### Results for crystals of space group P3m1 that contain oxygen: volume per atom and density of states near the Fermi level

We calculated the volume per atom and density of states near the Fermi level of 13 crystals of space group P3m1 that contain oxygen with rev-vdW-DF2, using VASP, and collect the results here. The column with the mean atomic mass needs no calculation, since it follows from the formula.

| crystal | volume per atom (Å³) | DOS within 0.2 eV of the Fermi level (states/eV per atom) | mean atomic mass (u) |
|---|---|---|---|
| CoSO | 11.882 | 0.994 | 35.66 |
| ZnWPb2O5 | 15.298 | 0.474 | 82.62 |
| IrSO | 14.392 | 0.966 | 80.09 |
| ZnSiPb2O5 | 14.433 | 0.118 | 65.32 |
| PtTeO | 16.518 | 0.096 | 112.89 |
| ZnCu2SnO5 | 12.582 | 0.552 | 43.46 |
| InGe2SbO5 | 15.869 | 0.322 | 51.31 |
| CdGe2SnO5 | 14.800 | 0.091 | 50.71 |
| ScGe2AsO5 | 14.615 | 0.292 | 38.35 |
| ZrCuGe2O5 | 14.886 | 0.229 | 42.22 |
| ScGe2SbO5 | 14.758 | 0.234 | 43.55 |
| ZnSiGe2O5 | 13.007 | 0.118 | 35.41 |
| IrTeO | 16.910 | 1.098 | 111.94 |

If you sort the crystals by volume per atom, the mean atomic mass mostly increases along with it, though a few crystals break the pattern. One exception is ZrCuGe2O5, with a volume per atom of 14.886 Å³ and a mean atomic mass of 42.22 u, compared with IrSO, with a volume per atom of 14.392 Å³ and a mean atomic mass of 80.09 u. Its volume per atom is larger, but its mean atomic mass is lower. In this table, IrTeO has the largest volume per atom, at 16.910 Å³, and CoSO the smallest, at 11.882 Å³.